Calculated density, band gap, mean nearest-neighbour distance and formation energy of crystals of space group Pn-3m

Using CP2K with PBE+D3, I obtained density, band gap, mean nearest-neighbour distance and formation energy for 7 crystals of space group Pn-3m. These are listed in the table.

| crystal | density (g/cm³) | band gap (eV) | mean nearest-neighbour distance (Å) | formation energy (eV/atom) |
|---|---|---|---|---|
| Cd3P2 | 5.5 | 0.0 | 2.6903 | 0.1779 |
| Cd3As2 | 6.2 | 0.0 | 2.7695 | 0.1107 |
| Zn3As2 | 5.6 | 0.0 | 2.5470 | 0.0662 |
| Hg3As2 | 9.1 | 0.0 | 2.8181 | 0.3854 |
| Mg3As2 | 3.1 | 0.4 | 2.6803 | -0.3664 |
| Zn3P2 | 4.8 | 0.0 | 2.4465 | -0.0031 |
| Hg3P2 | 8.8 | 0.0 | 2.7250 | 0.5109 |

The largest mean nearest-neighbour distance in the table belongs to Hg3As2 (2.8181 Å), the smallest to Zn3P2 (2.4465 Å). Crystals with a larger mean nearest-neighbour distance mostly have a higher density as well. An exception is Cd3P2: its mean nearest-neighbour distance (2.6903 Å) is larger than that of Zn3As2 (2.5470 Å), yet its density (5.5 g/cm³) is lower than that of Zn3As2 (5.6 g/cm³). Down the group, the mean nearest-neighbour distance grows from one member to the next: Zn3As2 2.5470 Å, Cd3As2 2.7695 Å, Hg3As2 2.8181 Å. With PBE+D3, calculated band gaps usually come out smaller than measured values.